The mean nearest-neighbour distance, formation energy and density of states near the Fermi level of 13 crystals that contain tantalum, calculated at the PBE level with VASP, are listed in the table. Mean atomic masses were obtained from the formulae rather than from the calculations.

| crystal | mean nearest-neighbour distance (Å) | mean atomic mass (u) | formation energy (eV/atom) | DOS within 0.2 eV of the Fermi level (states/eV per atom) |
|---|---|---|---|---|
| TaNbP2 (Pmm2) | 2.5419 | 83.95 | -0.99 | 0.2 |
| TaSnPb2O6 (P4/mmm) | 2.2026 | 81.01 | -1.71 | 0.3 |
| CaTaO3 (I4/mcm) | 2.1291 | 53.80 | -2.81 | 0.3 |
| TiTa3C4 (C2/m) | 2.2058 | 79.85 | -0.75 | 0.3 |
| TaAs (NiAs type) | 2.6359 | 127.94 | -0.45 | 0.3 |
| TaGe2 (P6_222) | 2.6837 | 108.74 | -0.22 | 0.4 |
| Zr2TaNbN4 (P-6m2) | 2.2338 | 64.04 | -1.40 | 0.4 |
| TaWBC (P-6m2) | 2.1587 | 96.90 | -0.09 | 0.4 |
| Ta2Cu2P3Cl3 (Amm2) | 2.4059 | 68.83 | -0.40 | 0.5 |
| Ta3Al3Ru2 (Pmm2) | 2.6699 | 103.24 | -0.32 | 0.6 |
| ZrHfTaO6 (P3m1) | 2.1771 | 60.74 | -3.04 | 0.7 |
| TaNiGe (P4/nmm) | 2.5074 | 104.09 | -0.09 | 0.8 |
| Zr2TaAlW4 (P4/mmm) | 2.8208 | 140.72 | 0.19 | 1.0 |

Crystals with a higher formation energy tend to show a higher mean atomic mass as well. This tendency is not followed by TaWBC and TaAs. Although the formation energy of TaWBC is higher (-0.09 eV/atom against -0.45 eV/atom), its mean atomic mass of 96.90 u is lower than the 127.94 u of TaAs.